This table covers 9 point defects in crystals that contain hydrogen and gives gap between filled and empty levels and maximum atomic spin moment for each. The values come from r2SCAN calculations run in GPAW.

| crystal | crystal structure | defect | gap between filled and empty levels (eV) | max. spin moment of an atom (μB) |
|---|---|---|---|---|
| Li3AlH6 | R-3 | Hg-doped, cell of 40 atoms | 0.000 | 0.117 |
| MgH2 | rutile | Mg vacancy, cell of 47 atoms | 0.000 | 0.079 |
| CdHClO | P6_3mc | S-doped, cell of 32 atoms | 0.000 | 0.400 |
| CsKHCl | P4mm | Cs vacancy, cell of 31 atoms | 0.000 | 0.047 |
| Sr2H3I | P-3m1 | I vacancy, cell of 23 atoms | 0.096 | 0.014 |
| CsRbH2 | P4/mmm | Cs interstitial, cell of 33 atoms | 0.216 | 0.017 |
| CaH2 | Pnma | Cu-doped, cell of 24 atoms | 0.259 | 0.349 |
| Li2PtH4 | I4/mmm | H vacancy, cell of 27 atoms | 0.618 | 0.284 |
| Zn2PHO5 | P-1 | 12.5% Sb | 1.365 | 0.339 |

Across these rows, maximum atomic spin moment and gap between filled and empty levels vary without a clear pattern.